# Band gap and effective electron mass in a set of crystals of four elements

The band gap and effective electron mass shown here for 9 crystals of four elements were obtained by calculation, with PBE+D3(BJ) as the method and SIESTA as the program. The crystal structures were relaxed beforehand with PBEsol. Unlike the other columns, the mean atomic mass needs no calculation beyond the chemical formula.

| crystal | structure | band gap (eV) | mean atomic mass (u) | electron mass (mₑ) |
|---|---|---|---|---|
| Ca2Mg2OF6 | Pmmn | 4.77 | 23.52 | 0.507 |
| RbSeCF3 | P2_1/c | 3.81 | 38.91 | 0.452 |
| MgAl4CdS8 | F-43m | 2.58 | 35.79 | 0.432 |
| Al4GaInN6 | Cm | 2.26 | 31.38 | 0.266 |
| InGaZnO4 | R3m | 1.35 | 44.85 | 0.195 |
| KLaSn2O6 | P4/mmm | 1.31 | 51.14 | 0.194 |
| Zn2CdSeS2 | P3m1 | 0.94 | 64.38 | 0.133 |
| Al3SbAsP | Cm | 0.90 | 51.43 | 0.332 |
| Al8Sb4AsP3 | R3m | 0.45 | 54.42 | 0.221 |

On the whole, crystals with a larger band gap have a lower mean atomic mass, though there are exceptions. The tendency does not always hold. For RbSeCF3 the band gap is 3.81 eV, for Al4GaInN6 it is 2.26 eV. The mean atomic mass of RbSeCF3 is 38.91 u, which is higher than the 31.38 u of Al4GaInN6. The band gap spans from 0.45 eV for Al8Sb4AsP3 up to 4.77 eV for Ca2Mg2OF6.